# Calculated density of states near the Fermi level, band gap and surface energy of films with (11-20) faces

The following table collects calculated values of the density of states near the Fermi level, band gap and surface energy for 8 films with (11-20) faces. Each value was obtained with r2SCAN, as implemented in GPAW 26.7.0.

```
crystal        crystal structure    film  DOS within 0.2 eV of the Fermi level (states/eV per atom)  band gap (eV)  surface energy (J/m²)
HfB2(11-20)               P6/mmm  10.9 Å                                                        0.4            0.0                   3.77
TaN(11-20)               WC type   5.9 Å                                                        0.5            0.0                   3.35
In2AsP(11-20)               R-3m   7.8 Å                                                        0.4            0.0                   0.60
Ta2C(11-20)            CdI2 type   7.7 Å                                                        0.6            0.0                   3.68
NbGe2(11-20)              P6_222   3.3 Å                                                        0.3            0.0                   1.48
ZrB2(11-20)               P6/mmm   6.3 Å                                                        0.4            0.0                   3.51
V2SiC(11-20)                R-3m   7.2 Å                                                        0.8            0.0                   2.36
PtRu(11-20)              WC type   4.1 Å                                                        1.7            0.0                   2.42
```

The surface energy ranges from 0.60 J/m² for In2AsP(11-20) to 3.77 J/m² for HfB2(11-20). The density of states near the Fermi level does not follow the surface energy in any evident way.